**Calculated Fermi velocity and formation energy of crystals of space group P4/mmm that contain rhenium**

The Fermi velocity and formation energy given below for 6 crystals of space group P4/mmm that contain rhenium were obtained from PBEsol calculations performed with GPAW 26.7.0. Unlike the other columns, the mean atomic mass is obtained from the formula alone and not from the calculations.

| crystal | mean atomic mass (u) | mean Fermi velocity (×10⁵ m/s) | formation energy (eV/atom) |
|---|---|---|---|
| LaZn2Re | 114.0 | 3.16 | 0.224 |
| GaAgRe2 | 137.5 | 4.46 | 0.638 |
| Zn2AuRe | 128.5 | 4.49 | 0.109 |
| GaAuRe2 | 159.8 | 4.68 | 0.489 |
| GaHgRe2 | 160.7 | 4.73 | 0.653 |
| GaCuRe2 | 126.4 | 4.77 | 0.436 |

There is a broad tendency for the mean atomic mass to increase with the formation energy: entries with a higher formation energy mostly show a higher mean atomic mass. LaZn2Re and Zn2AuRe depart from this trend: LaZn2Re has the higher formation energy (0.224 eV/atom against 0.109 eV/atom), yet its mean atomic mass is lower (114.0 u against 128.5 u). Replacing one element by the one below it in the same group does not shift the formation energy in a single direction: GaCuRe2 0.436 eV/atom, GaAgRe2 0.638 eV/atom, GaAuRe2 0.489 eV/atom. The values of formation energy span the interval between 0.109 eV/atom, for Zn2AuRe, and 0.653 eV/atom, for GaHgRe2.